Shear modulus, formation energy and volume per atom of crystals of space group P4/mmm

For 20 crystals of space group P4/mmm we computed the shear modulus, formation energy and volume per atom with SevenNet-l3i5 in SevenNet, and the results are collected in the table.

\begin{tabular}{lrrr}
\hline
crystal & shear modulus (GPa) & formation energy (eV/atom) & volume per atom (Å³) \\
\hline
SrHfAl2O6 & 115.2 & -2.91 & 10.20 \\
CaTaNO2 & 108.5 & -2.28 & 13.08 \\
La2AlGaO6 & 104.2 & -2.96 & 11.53 \\
Ba2TiTaO6 & 88.5 & -3.01 & 13.75 \\
Ba2ZrRuO6 & 83.6 & -2.46 & 14.37 \\
TaNbO4F2 & 81.7 & -2.76 & 15.72 \\
Ca2ZrSnO6 & 80.8 & -2.58 & 13.92 \\
CoNi6Pd & 74.3 & 0.03 & 11.43 \\
Co2NiCu3 & 64.0 & 0.10 & 11.39 \\
TiAlBi2O6 & 61.5 & -1.98 & 11.63 \\
MnNi3N & 53.4 & -0.05 & 10.61 \\
Sr2LiAuO4 & 43.6 & -1.87 & 14.46 \\
MnCrS2 & 34.9 & -0.48 & 16.15 \\
GeSnSe2 & 28.4 & -0.30 & 25.51 \\
GeSnS2 & 27.8 & -0.28 & 22.70 \\
YCd4SbO4 & 21.3 & -1.23 & 18.66 \\
CaCuSe2 & 13.5 & -0.89 & 23.15 \\
Cs2AgPBr6 & 12.0 & -0.98 & 33.09 \\
Sr5AlIn4 & 11.4 & -0.35 & 33.09 \\
Ag2ClF & 4.1 & -0.70 & 19.08 \\
\hline
\end{tabular}

Most crystals with a larger volume per atom show a lower shear modulus, but this holds as a tendency rather than a rule. The tendency does not hold for Ba2TiTaO6 and MnNi3N. The volume per atom of Ba2TiTaO6 is larger, 13.75 Å³ compared with 10.61 Å³, but its shear modulus, 88.5 GPa, is higher than that of MnNi3N, 53.4 GPa. In the shear modulus column the two ends are SrHfAl2O6 and Ag2ClF: SrHfAl2O6 has the highest shear modulus with 115.2 GPa, and Ag2ClF the lowest shear modulus with 4.1 GPa.